## Crystals of space group P4/nmm: effective electron mass and band gap

Listed here are 9 crystals of space group P4/nmm with their effective electron mass and band gap. The values come from calculations with GLLB-SC, run in GPAW 26.7.0. The crystal structures had been relaxed with PBEsol before these calculations. Mean atomic masses in the table come directly from the formulas, not from the calculations.

| crystal | electron mass (mₑ) | mean atomic mass (u) | band gap (eV) |
|---|---|---|---|
| SrCdBiF | 0.193 | 107 | 0.962 |
| SrCdSbF | 0.205 | 85 | 1.135 |
| BaIF | 0.452 | 94 | 6.476 |
| SrIF | 0.468 | 78 | 7.230 |
| BaCuSF | 0.436 | 63 | 3.144 |
| SrMgF4 | 0.610 | 31 | 11.490 |
| PbClF | 0.475 | 87 | 5.828 |
| BaClF | 0.557 | 64 | 9.389 |
| BaBrF | 0.512 | 79 | 8.313 |

Between SrCdBiF, at 0.193 mₑ, and SrMgF4, at 0.610 mₑ, lie all other effective electron masses of the table. The effective electron mass and the band gap mostly rise together in this table. PbClF runs against this tendency: its effective electron mass of 0.475 mₑ is larger than that of BaIF (0.452 mₑ), yet its band gap, 5.828 eV, is smaller than the 6.476 eV of BaIF. Down one group of the periodic table, with only one element changed, the effective electron mass falls at each step: BaClF 0.557 mₑ, BaBrF 0.512 mₑ, BaIF 0.452 mₑ.